# Computed maximum atomic orbital moment, density of states near the Fermi level and maximum atomic spin moment for crystals of two elements

Listed below are 13 crystals of two elements with their maximum atomic orbital moment, density of states near the Fermi level and maximum atomic spin moment, each worked out in VASP with r2SCAN+SOC. Before these calculations, all structures were relaxed with r2SCAN.

```
crystal             max. orbital moment of an atom (μB)  DOS within 0.2 eV of the Fermi level (states/eV per atom)  max. spin moment of an atom (μB)
TiHg (P4/nmm)                                      0.01                                                        0.7                             0.429
CoSi (CsCl type)                                   0.02                                                        0.5                             0.941
VO2 (P4_2/mnm)                                     0.02                                                        0.5                             1.112
VO (P-62m)                                         0.03                                                        0.8                             1.223
VCo (CsCl type)                                    0.04                                                        0.5                             1.517
CoNi (CsCl type)                                   0.08                                                        1.1                             1.976
CoAg3 (Cu3Au type)                                 0.07                                                        0.3                             1.993
InFe (P6/mmm)                                      0.06                                                        0.6                             2.634
FeSb (P6/mmm)                                      0.07                                                        0.6                             2.732
Fe3As (P6_3/mmc)                                   0.06                                                        0.5                             2.742
FeTe (NiAs type)                                   0.05                                                        0.9                             2.843
FeCo (CsCl type)                                   0.06                                                        0.4                             3.039
FeS (rock salt)                                    0.08                                                        1.1                             3.615
```

Looking down the maximum atomic spin moment column, the largest value belongs to FeS (3.615 μB) and the smallest to TiHg (0.429 μB). As a rule of thumb, the maximum atomic orbital moment tends to be larger where the maximum atomic spin moment is larger. There are exceptions. FeTe goes against this: its maximum atomic spin moment is larger than that of CoNi (2.843 μB against 1.976 μB), yet its maximum atomic orbital moment is smaller (0.05 μB against 0.08 μB). On average, the maximum atomic spin moment is 2.934 μB for the 6 crystals that contain iron and 1.313 μB for the rest.